For 12 crystals of three elements we now have volume per atom and formation energy, calculated at the revPBE level in the unnamed plane-wave code. They are all in the table.

```
crystal	structure	volume per atom (Å³)	formation energy (eV/atom)
TiGaO3	cubic perovskite	11.8	-1.740
Al3As2P	Cmc2_1	22.9	-0.539
AlSbO3	cubic perovskite	10.8	-1.640
Zr3HfO8	P-4m2	11.8	-3.210
ZnGeN2	Pna2_1	11.9	-0.039
Lu2Co3Si5	Ibam	14.6	-0.703
ZnGeN2	P3m1	12.2	0.150
Ge5SnN8	Pm	13.6	0.227
AlBiO3	cubic perovskite	11.1	-1.801
HfNb2Si6	C222	15.4	-0.518
SrBe3O4	P-62c	10.6	-2.609
WMoSe6	P4/mmm	30.7	0.208
```

There is a general tendency for a larger volume per atom to come with a higher formation energy. Al3As2P and ZnGeN2 (P3m1) don't fit this. The volume per atom of Al3As2P is larger (22.9 Å³ vs. 12.2 Å³), but its formation energy of -0.539 eV/atom is lower than the 0.150 eV/atom of ZnGeN2 (P3m1). With volume per atom values of 11.8 Å³ and 11.9 Å³, Zr3HfO8 and ZnGeN2 (Pna2_1) are almost level, yet their formation energies differ clearly (-3.210 eV/atom against -0.039 eV/atom). The formation energy of Ge5SnN8 is highest in the table at 0.227 eV/atom, while that of Zr3HfO8 is lowest at -3.210 eV/atom.